## Table of density, minimum optical phonon frequency, mean nearest-neighbour distance and maximum zone-centre phonon frequency without LO shift for crystals of two elements

For 18 crystals of two elements, density, minimum optical phonon frequency, mean nearest-neighbour distance and maximum zone-centre phonon frequency without LO shift were computed with optB88-vdW, using CP2K, and are collected below.

```
crystal,structure,density (g/cm³),min. optical phonon at Γ (cm⁻¹),mean nearest-neighbour distance (Å),"max. phonon at Γ, no LO shift (cm⁻¹)"
NbC,WC type,7.38,472,2.287,475
HfB2,P6/mmm,11.15,431,2.046,785
YC2,I4/mmm,4.52,329,1.676,1654
MoS2,R3m,4.80,274,2.433,447
AlTc2,I4/mmm,8.61,253,2.639,326
TaS2,R3m,6.87,222,2.483,398
GeO2,rutile,5.92,173,1.907,786
NbW,Cmmm,13.50,162,2.796,226
ZnPt,P4/mmm,14.61,144,2.705,192
TaSe2,CdI2 type,8.23,143,2.617,257
MoO3,P2_1/m,4.74,97,1.781,1012
GaSb2,Pa-3,6.10,44,2.895,194
BN,P6_3/mmc,2.28,28,1.451,1353
TaS2,P6_3/mmc,6.89,24,2.480,400
ReTe2,P6_3/mmc,8.78,15,2.740,214
SnS2,Pa-3,4.52,-56,2.642,283
WSe3,P6/mmm,5.32,-96,2.483,252
WO3,P4/nmm,6.89,-185,1.829,1001
```

Looking down the mean nearest-neighbour distance column, the values run from 1.451 Å for BN to 2.895 Å for GaSb2. Set side by side, mean nearest-neighbour distance and maximum zone-centre phonon frequency without LO shift mostly run against each other, a larger mean nearest-neighbour distance going with a lower maximum zone-centre phonon frequency without LO shift. Compared with WSe3, AlTc2 has a larger mean nearest-neighbour distance, 2.639 Å against 2.483 Å, and nevertheless a higher maximum zone-centre phonon frequency without LO shift, 326 cm⁻¹ against 252 cm⁻¹. Also off the trend are NbW and ZnPt. The mean nearest-neighbour distance of NbW is larger (2.796 Å against 2.705 Å), while its maximum zone-centre phonon frequency without LO shift is higher than that of ZnPt (226 cm⁻¹ against 192 cm⁻¹). Negative entries in the phonon table stand for imaginary frequencies, so the structure is not stable in this form.